Calculated effective electron mass and effective hole mass of crystals of space group P-3m1

The table below lists the effective electron mass and effective hole mass of 7 crystals of space group P-3m1, which we calculate with PBE in CP2K. We relax the crystal structures with PBE+D3(BJ) before these calculations. The column for mean atomic mass comes from the formula alone.

| crystal | electron mass (mₑ) | hole mass (mₑ) | mean atomic mass (u) |
|---|---|---|---|
| ZrHf2S6 | 0.59 | 0.658 | 71.17 |
| TiSb2H2O6 | 0.56 | 2.091 | 35.40 |
| Hf2TiS6 | 0.82 | 0.599 | 66.36 |
| TiSn2S6 | 0.97 | 0.885 | 53.07 |
| HfSb2H2O6 | 0.53 | 2.168 | 47.27 |
| Hf2SnS6 | 0.49 | 0.713 | 74.23 |
| ZrSb2H2O6 | 0.61 | 2.199 | 39.34 |

The table shows a tendency for mean atomic mass to fall where effective hole mass rises. One departure is seen for Hf2SnS6, whose effective hole mass of 0.713 mₑ is larger than the 0.599 mₑ of Hf2TiS6, while its mean atomic mass of 74.23 u is higher than the 66.36 u of Hf2TiS6. The effective hole mass ranges from 0.599 mₑ for Hf2TiS6 to 2.199 mₑ for ZrSb2H2O6.